## Data on lattice parameter c and volume per atom for crystals of space group P-31m that contain tin

For 7 crystals of space group P-31m that contain tin, the lattice parameter c and volume per atom were calculated with PBE using VASP 6.6.1 and are given below.

| crystal | c (Å) | volume per atom (Å³) |
|---|---|---|
| Li2SnF6 | 4.63 | 11.3 |
| Hg2SnF6 | 4.98 | 17.7 |
| V10ZnSn7 | 5.39 | 16.9 |
| Ti8V2CuSn6 | 5.46 | 18.2 |
| Nb10FeSn7 | 5.63 | 19.2 |
| Hf10MnSn7 | 5.88 | 21.2 |
| Sc10FeGe6Sn | 5.96 | 19.7 |

A larger lattice parameter c mostly goes with a larger volume per atom. Compared with Hg2SnF6, V10ZnSn7 has a larger lattice parameter c, 5.39 Å against 4.98 Å, and nevertheless a smaller volume per atom, 16.9 Å³ against 17.7 Å³. With 5.96 Å, Sc10FeGe6Sn shows the largest lattice parameter c. Li2SnF6 shows the smallest, with 4.63 Å.